### Band gaps across a set of crystals of two elements

The table gives calculated values of the band gaps for 15 crystals of two elements. The calculations were done in the unnamed code with HSEsol. Before these calculations, the crystal structures were relaxed with PBE, which is another method. The column with the mean atomic mass follows from the formula alone and is not a calculated result.

| crystal | structure | mean atomic mass (u) | band gap (eV) |
|---|---|---|---|
| BN | zinc blende | 12.41 | 5.7 |
| SiO2 | C222_1 | 20.03 | 7.3 |
| SiC | P6_3mc | 20.05 | 3.1 |
| AlN | wurtzite | 20.49 | 5.3 |
| TiB2 | P6/mmm | 23.16 | 0.0 |
| TiO2 | rutile | 26.62 | 3.3 |
| TiO2 | Pnma | 26.62 | 4.5 |
| TiO2 | P4_2/mnm | 26.62 | 3.3 |
| NbO2 | I4_1/a | 41.63 | 1.2 |
| Nb2S5 | Cmmm | 49.44 | 0.0 |
| SnO2 | rutile | 50.24 | 2.3 |
| SiGe | P6_3mc | 50.36 | 1.0 |
| OsO3 | ReO3 type | 59.56 | 0.0 |
| CdO | wurtzite | 64.20 | 1.0 |
| PbTe | rock salt | 167.40 | 1.1 |

SiO2 and SiC are almost equal in mean atomic mass, at 20.03 u and 20.05 u, yet they differ clearly in band gap, which is 7.3 eV for SiO2 and 3.1 eV for SiC. When the crystals are compared, those with a higher mean atomic mass usually show a smaller band gap, though there may be exceptions. SnO2 departs from this tendency: its mean atomic mass is higher than that of TiB2 (50.24 u against 23.16 u), yet its band gap is larger (2.3 eV against 0.0 eV). The same kind of deviation appears for PbTe and Nb2S5. The mean atomic mass of PbTe is higher (167.40 u against 49.44 u), while its band gap, 1.1 eV, is larger than the value of 0.0 eV for Nb2S5.